We consider 14 crystals that contain zinc. For each of them, mean nearest-neighbour distance and minimum direct gap were calculated with r2SCAN+D3(BJ), using VASP 6.6.1.

| crystal | mean nearest-neighbour distance (Å) | minimum direct gap (eV) |
|---|---|---|
| ZnH2O2 (P-3m1) | 1.195 | 3.438 |
| ZnO (wurtzite) | 1.968 | 1.240 |
| MgZn2CdO4 (Amm2) | 1.983 | 1.161 |
| ZnCdO2 (P3m1) | 2.014 | 0.401 |
| ZnPS3 (C2/m) | 2.126 | 2.880 |
| ZnS (zinc blende) | 2.321 | 2.792 |
| ZnS (wurtzite) | 2.322 | 2.863 |
| Zn2SeS (P-4m2) | 2.360 | 2.237 |
| Zn3In2S6 (P3m1) | 2.366 | 0.355 |
| ZnSe (wurtzite) | 2.441 | 1.990 |
| ZnHgSe2 (P-3m1) | 2.545 | 0.711 |
| ZnTe (wurtzite) | 2.631 | 1.926 |
| ZnTe (zinc blende) | 2.632 | 1.887 |
| MgZnI4 (P2/m) | 2.865 | 2.813 |

Of all the crystals, ZnH2O2 has the largest minimum direct gap, with 3.438 eV. At the other end stands Zn3In2S6, with 0.355 eV. Does the minimum direct gap follow the mean nearest-neighbour distance? For these crystals, no clear pattern emerges. Take Zn2SeS (mean nearest-neighbour distance 2.360 Å) and Zn3In2S6 (mean nearest-neighbour distance 2.366 Å). These values are close. The minimum direct gaps, 2.237 eV and 0.355 eV, are not. Take ZnO 1.240 eV, ZnS (wurtzite) 2.863 eV, ZnSe 1.990 eV, ZnTe (wurtzite) 1.926 eV. From one member to the next, a single element is replaced by the one below it in its group. The minimum direct gap rises at some steps and falls at others.